Listed here are 9 crystals that contain sulfur together with their mean nearest-neighbour distance and band gap, which were computed with PBEsol using VASP.

```
crystal	structure	mean nearest-neighbour distance (Å)	band gap (eV)
CdHg2SnS4	P4/mmm	2.7186	0.00
ZrTi2SnS8	C2/m	2.4472	0.00
AgS	I4_1/acd	2.4334	0.00
Cd3HgSeS3	Pm	2.5440	0.36
Sn2SeS3	Ima2	2.5943	0.67
NbRe3Te4S4	R3m	2.4882	0.00
ZnCu2GeS4	I-4	2.2684	0.65
ZnCd3S4	P3m1	2.4471	1.16
Zn4PbSeS4	R3m	2.3873	0.44
```

The mean nearest-neighbour distance is largest for CdHg2SnS4, at 2.7186 Å, and smallest for ZnCu2GeS4, at 2.2684 Å. No evident connection between the band gap and the mean nearest-neighbour distance emerges from these data. With PBEsol, calculated band gaps tend to fall below the measured values.